The following table collects density and band gap for 13 crystals of space group P6_3mc. These are calculated values, obtained with PBE using the unnamed code. With PBE, calculated band gaps tend to come out smaller than the measured values. PBE usually gives volumes slightly larger than measured, and so densities slightly too low.

| crystal | density (g/cm³) | band gap (eV) |
|---|---|---|
| LiGeN | 4.18 | 1.45 |
| MgZn2Te3 | 4.78 | 1.24 |
| Cd4SeS3 | 4.82 | 0.95 |
| Al2BP3 | 2.45 | 0.92 |
| NaFeN | 4.00 | 0.37 |
| BiAs | 6.78 | 0.26 |
| AlB2As3 | 4.48 | 0.17 |
| AlP2 | 3.04 | 0.00 |
| Ge7Sn | 5.12 | 0.00 |
| CaPtSe2 | 7.28 | 0.00 |
| TiAl2N3 | 3.54 | 0.00 |
| ZrAl2N3 | 4.20 | 0.00 |
| HfAl2N3 | 6.23 | 0.00 |

For these crystals the density does not follow the band gap in any clear way.